Survey of mean nearest-neighbour distance, density of states near the Fermi level and density in crystals that contain tantalum

This table brings together the mean nearest-neighbour distance, density of states near the Fermi level and density of 16 crystals that contain tantalum. The numbers come from calculations with LDA in SIESTA 5.4.2. One column, the mean atomic mass, is simply worked out from the formula rather than calculated.

\begin{tabular}{lrrrrr}
\hline
crystal & structure & mean atomic mass (u) & mean nearest-neighbour distance (Å) & DOS within 0.2 eV of the Fermi level (states/eV per atom) & density (g/cm³) \\
\hline
TaNb3 & Fm-3m & 114.9 & 2.82 & 1.395 & 11.088 \\
TaPd2 & Immm & 131.3 & 2.74 & 0.563 & 14.674 \\
Ta2CuW & P4/mmm & 152.3 & 2.70 & 0.816 & 16.660 \\
TiTaAl4 & Amm2 & 56.1 & 2.68 & 0.409 & 6.121 \\
Ta3Al & Pm-3n & 142.5 & 2.63 & 1.294 & 14.267 \\
Ta3Pt & Pm-3n & 184.5 & 2.62 & 1.152 & 18.526 \\
Ta3Ir & Pm-3n & 183.8 & 2.61 & 0.457 & 18.662 \\
TaGe & P6\_3/mmc & 126.8 & 2.52 & 0.795 & 10.038 \\
TaAs & P6\_3/mmc & 127.9 & 2.51 & 0.523 & 10.167 \\
Ta2Nb2MoC5 & R-3m & 70.4 & 2.20 & 0.381 & 10.954 \\
TaNbC & P2/m & 95.3 & 2.17 & 0.337 & 11.768 \\
Ta3VC4 & Pmmm & 80.2 & 2.16 & 0.381 & 12.879 \\
TaMoN & R3m & 97.0 & 2.13 & 0.577 & 13.120 \\
Ta3CN2 & Amm2 & 97.1 & 2.07 & 0.217 & 14.335 \\
TaRuN2 & P3m1 & 77.5 & 1.96 & 0.371 & 10.658 \\
TaSi3C4 & P3m1 & 39.2 & 1.91 & 0.369 & 5.814 \\
\hline
\end{tabular}

At the top of the range, the mean nearest-neighbour distance of TaNb3 is largest, at 2.82 Å. At the bottom sits TaSi3C4, with 1.91 Å. Crystals with a larger mean nearest-neighbour distance mostly have a higher density of states near the Fermi level as well, though the trend is not strict. Not every crystal fits, though. TaPd2 has a mean nearest-neighbour distance of 2.74 Å against 2.62 Å for Ta3Pt, but its density of states near the Fermi level, at 0.563 states/eV per atom, is lower than the 1.152 states/eV per atom of Ta3Pt. The same happens with TiTaAl4 and TaGe. Although TiTaAl4 has the larger mean nearest-neighbour distance of the two (2.68 Å versus 2.52 Å), its density of states near the Fermi level is lower, with 0.409 states/eV per atom for TiTaAl4 against 0.795 states/eV per atom for TaGe.